**Calculated density and volume per atom of crystals of space group I4/mmm that contain nitrogen**

This table covers 16 crystals of space group I4/mmm that contain nitrogen. Their density and volume per atom were calculated with PBE using the unnamed plane-wave code. The column of mean atomic masses is taken from the formulas and not from the calculations.

| crystal | density (g/cm³) | volume per atom (Å³) | mean atomic mass (u) |
|---|---|---|---|
| B2N | 2.4 | 8.15 | 11.88 |
| AlB2N3 | 3.7 | 6.70 | 15.10 |
| Si5N | 2.8 | 15.23 | 25.74 |
| Al2GaN3 | 5.2 | 8.88 | 27.62 |
| Sc2AlN2 | 3.8 | 12.51 | 28.98 |
| Al3Ga2N5 | 5.4 | 8.97 | 29.04 |
| Zr2Al3N5 | 5.3 | 10.46 | 33.34 |
| CaGe2N3 | 4.9 | 12.74 | 37.89 |
| SiGe2N2 | 4.4 | 15.15 | 40.27 |
| Sc2HfN2 | 6.5 | 15.05 | 59.28 |
| Ga4As3N | 6.1 | 17.63 | 64.71 |
| Y3N | 4.9 | 23.98 | 70.18 |
| Hf2TaN4 | 11.2 | 12.59 | 84.85 |
| LaLu2N3 | 6.9 | 21.22 | 88.48 |
| In2BiN2 | 6.6 | 23.31 | 93.33 |
| Hf4N | 13.0 | 18.57 | 145.59 |

In this set the volume per atom is largest for Y3N (23.98 Å³) and smallest for AlB2N3 (6.70 Å³). Crystals with a higher mean atomic mass tend to have a larger volume per atom as well. Compared with Si5N, Zr2Al3N5 has a higher mean atomic mass, 33.34 u against 25.74 u. Even so, its volume per atom of 10.46 Å³ is smaller than that of Si5N, 15.23 Å³. A further exception is Hf2TaN4: its mean atomic mass of 84.85 u is higher than the 40.27 u of SiGe2N2, yet its volume per atom of 12.59 Å³ is smaller than that of SiGe2N2 (15.15 Å³). Among the 5 crystals that contain aluminium, the volume per atom averages 9.50 Å³. The remaining crystals average 16.69 Å³. With PBE, volumes tend to come out slightly above measured values, and densities slightly below.